Change in volume per atom, distance to the site's neighbours and density of states near the Fermi level of point defects in crystals that contain molybdenum

For 17 point defects in crystals that contain molybdenum we calculated the change in volume per atom, distance to the site's neighbours and density of states near the Fermi level with PBEsol, using VASP, and the results are collected in the following table.

| crystal | crystal structure | defect | change in volume (%) | mean distance to neighbours (Å) | DOS within 0.4 eV of the Fermi level (states/eV per atom) |
|---|---|---|---|---|---|
| NbMo2 | P-3m1 | 16.7% Ta | 0.1 | 2.7554 | 0.562 |
| W7Mo | Pm-3 | 25% Pb | 1.1 | 2.8913 | 0.563 |
| WMo3C4 | P-6m2 | P-doped, cell of 24 atoms | 3.2 | 2.2964 | 0.202 |
| Cu2Ru3Mo | P-6m2 | 8.33% Au | 1.0 | 2.7055 | 0.988 |
| GaMo2C | P6_3/mmc | 12.5% Sn, +1.2% biaxial strain in the (0001) plane | 1.1 | 2.9427 | 0.591 |
| Ti3Al8Mo | Imm2 | Cd-doped, cell of 24 atoms | 1.3 | 2.8289 | 0.576 |
| MoAs | P6_3/mmc | 25% P | −2.8 | 2.4435 | 0.482 |
| MoSiC2 | R3m | Ga-doped, cell of 28 atoms | 1.3 | 2.0439 | 0.429 |
| WMo3 | Immm | 3.7% Ta | 0.4 | 2.7396 | 0.579 |
| Ta2W2Mo | R3m | Ag-doped, cell of 35 atoms | 0.4 | 2.7882 | 0.583 |
| WMoSb2P2 | Cm | 8.33% Te | 0.2 | 2.7081 | 0.292 |
| WMoN2 | P3m1 | 25% Ta | 1.0 | 2.1835 | 0.339 |
| ReMoTe2S2 | Imm2 | 12.5% As | −0.8 | 2.6303 | 0.351 |
| W2MoN3 | P-62c | V-doped, cell of 36 atoms | −0.9 | 2.1550 | 0.522 |
| WMoSi3Ge | P4mm | Sb-doped, cell of 24 atoms | 2.3 | 2.7376 | 0.179 |
| MoN | P6_3/mmc | H-doped, cell of 32 atoms | −0.3 | 2.1524 | 0.393 |
| TaNbAl12Mo2 | Pmmm | 8.33% Ni | −2.0 | 2.7297 | 0.425 |

The change in volume per atom spans from −2.8 % for MoAs with 25% P to 3.2 % for P-doped WMo3C4. Sorting by change in volume per atom leaves the distance to the site's neighbours without a clear pattern. Taking only the 3 crystals that contain carbon, we get a mean change in volume per atom of 1.9 %. The other crystals give 0.1 %.